### Table: outward shift of the neighbours and maximum shift of a host atom for oxygen vacancies

The outward shift of the neighbours and maximum shift of a host atom of 13 oxygen vacancies follow, all computed in VASP 6.6.1 with PBE.

| crystal | crystal structure | defect | mean outward shift of neighbours (Å) | max. shift of a host atom (Å) |
|---|---|---|---|---|
| KLaTi2O6 | Amm2 | O vacancy (site 1 of 4), cell of 29 atoms | 0.14 | 0.4 |
| Si2GeO6 | C2 | O vacancy (site 1 of 3), cell of 35 atoms | −0.29 | 0.4 |
| LiTi2BiO6 | Pmm2 | O vacancy (next to 2 Ti), cell of 29 atoms | 0.05 | 0.4 |
| Al2GaInO6 | Cm | O vacancy (next to 2 Al, 1 Ga and 1 In), cell of 29 atoms | −0.03 | 0.3 |
| MgZnO2 | R3m | O vacancy (next to 3 Mg and 1 Zn), cell of 27 atoms | −0.05 | 0.3 |
| MgTi2O5 | Cmcm | O vacancy (next to 2 Mg and 2 Ti), cell of 47 atoms | 0.25 | 0.3 |
| Nb2O5 | C2/c | O vacancy (next to 2 Nb), cell of 27 atoms | 0.23 | 0.3 |
| Bi2S2O | – | O vacancy, sheet, cell of 19 atoms | 0.01 | 0.3 |
| ZrHf2TiO8 | Pm | O vacancy (site 2 of 8), cell of 23 atoms | −0.11 | 0.2 |
| ZrHfTi2O8 | I-4 | O vacancy (site 2 of 2), cell of 23 atoms | −0.13 | 0.2 |
| HfSiO4 | Cmmm | O vacancy (next to 1 Si), cell of 23 atoms | 0.13 | 0.2 |
| K2TaNbO6 | P4mm | O vacancy (next to 2 Ta), cell of 29 atoms | 0.13 | 0.2 |
| Li2TaNbO6 | R3 | O vacancy (site 2 of 2), cell of 39 atoms | 0.06 | 0.1 |

No clear trend links maximum shift of a host atom to outward shift of the neighbours in this table. Of the crystals listed, 3 contain niobium. Their mean outward shift of the neighbours is 0.14 Å, that of the others 0.00 Å.